The longitudinal speed of sound, density and bulk modulus of crystals of three elements

We calculate the longitudinal speed of sound, density and bulk modulus of 14 crystals of three elements with SevenNet-l3i5 in SevenNet, and the following table reports the results.

```
crystal          structure  longitudinal speed of sound (km/s)  density (g/cm³)  bulk modulus (GPa)
Al4PN3                  Pm                                9.01             3.00              152.65
ReMoO6              P4/mmm                                7.92             5.65              211.49
Sc3InO6                 Cm                                6.75             4.51              142.76
ZrHf3O8                 P1                                5.93             8.83              190.88
Y2Si2S7               C2/m                                5.47             2.77               53.33
FeCoPd2               Pmmm                                5.47            10.14              185.46
LaFe3Si2            P6/mmm                                5.36             6.83              136.17
Zn3Cu2O5              Imm2                                5.25             5.50              124.91
Hf7TiC5                 Cm                                4.95            11.45              169.01
Ca3PbO               Pm-3m                                4.63             4.90               60.80
Ge2SeS                R-3m                                4.43             4.93               54.61
LaTiGe2               Cmcm                                4.32             6.24               81.30
PbBiO3    cubic perovskite                                4.26             9.24              110.48
Rb4MoS4              P-43m                                2.05             2.99                8.28
```

Crystals with a higher bulk modulus mostly have a higher longitudinal speed of sound as well. Compare PbBiO3 with Y2Si2S7. The bulk modulus of PbBiO3 is higher (110.48 GPa against 53.33 GPa), while its longitudinal speed of sound is lower (4.26 km/s against 5.47 km/s). ZrHf3O8 and Al4PN3 form a further exception. ZrHf3O8 has the higher bulk modulus (190.88 GPa against 152.65 GPa), but its longitudinal speed of sound of 5.93 km/s is lower than the 9.01 km/s of Al4PN3.